## Maximum atomic spin moment and density of crystals of three elements

This section reports the maximum atomic spin moment and density of 14 crystals of three elements. The values were computed at the PBE level using VASP.

| crystal | max. spin moment of an atom (μB) | density (g/cm³) |
|---|---|---|
| Na2VF6 (P-3m1) | 1.0 | 3.03 |
| MgMnSe2 (P-4m2) | 4.2 | 3.82 |
| Rb2MnTe2 (Ibam) | 4.2 | 3.89 |
| BaMnS3 (P6_3/mmc) | 2.8 | 4.27 |
| MnCdS2 (P-3m1) | 4.3 | 4.97 |
| Mn3CuN (P-4m2) | 2.9 | 7.11 |
| HfFeO3 (R-3) | 3.6 | 7.93 |
| Fe2CoNi2 (Imm2) | 2.7 | 8.51 |
| Fe2NiRh (P4/mmm) | 3.2 | 9.04 |
| Nb2Ni3Ag (R-3m) | 0.4 | 9.11 |
| MnFePd (Cm) | 2.8 | 9.13 |
| GdZnPb (P6_3/mmc) | 6.8 | 9.61 |
| CoCuPt (P3m1) | 1.8 | 13.32 |
| FeCoPt2 (Cmmm) | 3.0 | 15.22 |

In this table, the density and the maximum atomic spin moment show no clear relation. Among the 3 entries that contain cobalt, the mean density is 12.35 g/cm³. Among the other entries, it is 6.54 g/cm³.